The minimum direct gaps of crystals that contain chlorine

Using TPSS in Quantum ESPRESSO, I worked out the minimum direct gaps for 12 crystals that contain chlorine, and these calculated values make up the table below. The crystal structures had already been relaxed with r2SCAN before these calculations were done. The mean atomic mass in the table is not a calculated result, as it follows directly from the chemical formula.

| crystal | structure | minimum direct gap (eV) | mean atomic mass (u) |
|---|---|---|---|
| Rb12IBr10Cl | C2/m | 4.117 | 83 |
| Cs2NaLaCl6 | P4/mmm | 4.058 | 64 |
| K2PtCl4 | P4/mmm | 2.084 | 59 |
| BaSrCl2F2 | Imma | 5.921 | 56 |
| CsRbNaYCl6 | F-43m | 5.363 | 54 |
| Rb2ZrCl6 | Fm-3m | 3.774 | 53 |
| NaAgCl2 | P3m1 | 2.190 | 50 |
| NaAgCl2 | P4/mmm | 3.553 | 50 |
| Sr4Cl5F3 | P-43m | 5.699 | 49 |
| Rb2TiCl6 | Fm-3m | 2.379 | 48 |
| K2PdCl4 | P4/mmm | 1.631 | 47 |
| Li6BrClO2 | P4/mmm | 4.835 | 19 |

For these crystals, the mean atomic mass and the minimum direct gap seem to vary independently of each other. BaSrCl2F2 comes out with the largest minimum direct gap in the table, 5.921 eV, whilst K2PdCl4 has the smallest minimum direct gap, 1.631 eV.